### Density and band gap of crystals that contain magnesium

I ran revPBE+U calculations in VASP 6.6.1 for 8 crystals that contain magnesium and collected their density and band gap in the table below.

```
crystal    structure  density (g/cm³)  band gap (eV)
Mg3ZnO4         Cmmm             4.32           3.67
Mg3ZnO4         R-3m             4.32           3.65
Mg3ZnO4       P4/mmm             4.32           3.35
Mg3ZnO4        Pm-3m             4.32           3.05
MgMoPb2O6      Fm-3m             7.89           2.02
MgMoPb2O6       I4/m             7.89           1.81
MgMoPb2O6       C2/m             7.87           1.73
MgZnCd2O4       P3m1             5.35           0.36
```

Mg3ZnO4 (Cmmm) has the largest band gap in the table, at 3.67 eV, and MgZnCd2O4 the smallest band gap, at 0.36 eV. The data show an inverse link between density and band gap, although some crystals may not follow it. Not every crystal fits. Compared with MgZnCd2O4, MgMoPb2O6 (Fm-3m) has a higher density (7.89 g/cm³ versus 5.35 g/cm³) but a larger band gap (2.02 eV versus 0.36 eV).